# Maximum zone-centre phonon frequency without LO shift and density across crystals of space group Pmm2

For 11 crystals of space group Pmm2, the maximum zone-centre phonon frequency without LO shift and density were calculated with MACE-MPA-0, using MACE 0.3.16. The results are collected in the table that follows.

| crystal | max. phonon at Γ, no LO shift (cm⁻¹) | density (g/cm³) |
|---|---|---|
| CsInSO | 334 | 4.35 |
| KLaZr2O6 | 749 | 5.14 |
| GaIn3Sb3P | 278 | 5.27 |
| GaIn3Sb4 | 191 | 5.43 |
| Zr3Ti4TaSi8 | 369 | 5.62 |
| GaSbAsN | 386 | 5.79 |
| Ba3Ti2SnO9 | 673 | 6.17 |
| SrCaHf2O6 | 788 | 6.82 |
| LiZr2Hf | 305 | 7.09 |
| In3Cu3Sn2 | 181 | 7.44 |
| HfTi2Pb3O9 | 719 | 8.28 |

Among these crystals, HfTi2Pb3O9 has the highest density, at 8.28 g/cm³, and CsInSO the lowest, at 4.35 g/cm³. The maximum zone-centre phonon frequency without LO shift does not appear to follow the density in any recognisable way here. Those 3 crystals that contain hafnium average 7.40 g/cm³ in density, while the remaining ones average 5.65 g/cm³.